This entry covers 11 point defects in crystals that contain silicon. Their defect formation energy, outward shift of the neighbours and maximum shift of a host atom come from MACE-MPA-0 calculations run in MACE 0.3.16.

| crystal | crystal structure | defect | defect formation energy (eV) | mean outward shift of neighbours (Å) | max. shift of a host atom (Å) |
|---|---|---|---|---|---|
| LuMnCoSi2 | I-4m2 | Co vacancy, cell of 24 atoms | 2.3 | 0.00 | 0.0 |
| Ta3Si4Ge2 | C2 | Ge-on-Si antisite (next to 2 Ge, 7 Si and 5 Ta), cell of 27 atoms | 0.4 | 0.01 | 0.0 |
| CoNiSi2 | Pmn2_1 | Si vacancy (site 2 of 2), −1.5% biaxial strain in the (100) plane, cell of 31 atoms | 2.8 | −0.01 | 0.1 |
| Be2SiGeAs4 | I-4 | Si-on-Be antisite (site 2 of 2), cell of 40 atoms | 0.9 | 0.13 | 0.1 |
| Co2PdPtSi4 | Pm | Co vacancy (next to 2 Co, 2 Pt and 6 Si), cell of 31 atoms | 1.7 | −0.05 | 0.3 |
| ZrHf2Si3N8 | P1 | N vacancy (site 8 of 8), cell of 27 atoms | 2.3 | −0.03 | 0.3 |
| ThPt2Si2 | P4/nmm | Th-on-Pt antisite (4-fold site), cell of 30 atoms | 3.4 | 0.27 | 0.3 |
| Ti3TaSi4 | Pmmm | Si vacancy (site 1 of 2), cell of 31 atoms | 1.6 | −0.04 | 0.3 |
| Mg2PtSi | P6_3/mmc | Mg vacancy, cell of 31 atoms | −0.1 | −0.18 | 0.6 |
| Hf2SiSnO8 | Imm2 | O vacancy (site 4 of 4), cell of 23 atoms | 4.2 | −0.06 | 0.8 |
| CoAuSi4 | C2/m | Au vacancy, −0.8% biaxial strain in the (10-10) plane, cell of 23 atoms | 0.6 | −0.21 | 1.4 |

Looking at the outward shift of the neighbours, the Au vacancy in CoAuSi4 is at the low end of the table with −0.21 Å and the Th-on-Pt antisite in ThPt2Si2 at the high end with 0.27 Å. The maximum shift of a host atom mostly falls as the outward shift of the neighbours rises. It does not hold for the Th-on-Pt antisite in ThPt2Si2 and the Co vacancy in LuMnCoSi2. Here the crystal with the larger outward shift of the neighbours, the Th-on-Pt antisite in ThPt2Si2 (0.27 Å against 0.00 Å), is also the one whose maximum shift of a host atom is larger (0.3 Å against 0.0 Å).